We calculated the density and maximum zone-centre phonon frequency without LO shift of 16 crystals of space group P4/mmm that contain molybdenum with SevenNet-0, using SevenNet. The results are given in the table.

```
crystal     density (g/cm³)  max. phonon at Γ, no LO shift (cm⁻¹)
TaW2Mo                16.23                                   176
HfTa2NbMo4            12.21                                   172
HfMoN2                11.44                                   438
HfNbRu2Mo4            10.95                                   196
TaMo7                 10.93                                   182
HfNbCr2Mo4             9.93                                   206
NiMo                   9.67                                   219
NbMo3                  9.61                                   193
VMo7                   9.61                                   201
AlRu2Mo                9.45                                   283
Nb3Co12Mo              9.31                                   240
CrNi2Mo                8.98                                   288
TiCo6Mo                8.88                                   233
ZrNbMo2N4              8.22                                   426
AlCo2Mo                8.14                                   325
WMoO6                  5.44                                   839
```

The density tends to fall as the maximum zone-centre phonon frequency without LO shift rises. Compare HfMoN2 and TiCo6Mo. The maximum zone-centre phonon frequency without LO shift is 438 cm⁻¹ for HfMoN2 and 233 cm⁻¹ for TiCo6Mo. The density of HfMoN2, 11.44 g/cm³, is nevertheless higher than that of TiCo6Mo, 8.88 g/cm³. WMoO6 has the highest maximum zone-centre phonon frequency without LO shift, at 839 cm⁻¹, and HfTa2NbMo4 the lowest, at 172 cm⁻¹.

Calculations of this kind do not establish that all these crystals can be made. Some of them exist only on paper.